**Crystals that contain sodium: computed band gap and elastic constant C44**

Below are the band gap and elastic constant C44 of 12 crystals that contain sodium. These were computed, not measured. We used PBE as run in GPAW.

| crystal | structure | band gap (eV) | C44 (GPa) |
|---|---|---|---|
| KNaGeF6 | F-43m | 5.678 | 14.0 |
| NaYZnN2 | I4mm | 0.921 | 25.7 |
| NaLiTe | P4/nmm | 2.258 | 14.3 |
| NaLiSc2Se4 | P4/mmm | 0.000 | 30.3 |
| NaCl | rock salt | 5.039 | 12.4 |
| Na3P | P6_3/mmc | 0.416 | 10.7 |
| NaSnSb | P6_3mc | 0.000 | 10.7 |
| NaLiSe | half-Heusler | 2.526 | 9.2 |
| NaYBi | I4/mmm | 0.000 | 20.6 |
| NaCd3 | Fm-3m | 0.000 | 22.9 |
| NaNbSe2 | P6_3/mmc | 0.492 | 33.5 |
| KNaTa2O6 | P4/mmm | 2.192 | 82.8 |

We looked for a link between elastic constant C44 and band gap. The table showed none that was clear. Of all the crystals, KNaTa2O6 reached the highest elastic constant C44: 82.8 GPa. NaLiSe had the lowest elastic constant C44: 9.2 GPa.